For 10 crystals that contain selenium, band gaps were calculated with TASK using VASP. The results are listed below. Geometries come from an earlier relaxation with r2SCAN+D3(BJ). The mean atomic mass column is derived from the formula and was not calculated.

| crystal | band gap (eV) | mean atomic mass (u) |
|---|---|---|
| WSe2 (R3m) | 1.4 | 113.93 |
| Zn2SiGeSe6 (R3) | 1.1 | 70.53 |
| In2Se3 (R-3m) | 0.7 | 93.31 |
| ReWSe2S2 (Pm) | 0.0 | 98.69 |
| ZnGeSe3 (R-3) | 0.8 | 74.98 |
| As4Se3 (R-3m) | 0.0 | 76.66 |
| In2SeS (Cm) | 2.0 | 85.17 |
| NiSe2 (CdI2 type) | 0.0 | 72.21 |
| SnTeSe (P3m1) | 0.0 | 108.43 |
| InSe (P6_3/mmc) | 1.5 | 96.90 |

The 3 crystals that contain indium have a mean band gap of 1.4 eV. The others average 0.5 eV. No clear link between band gap and mean atomic mass appears in these data.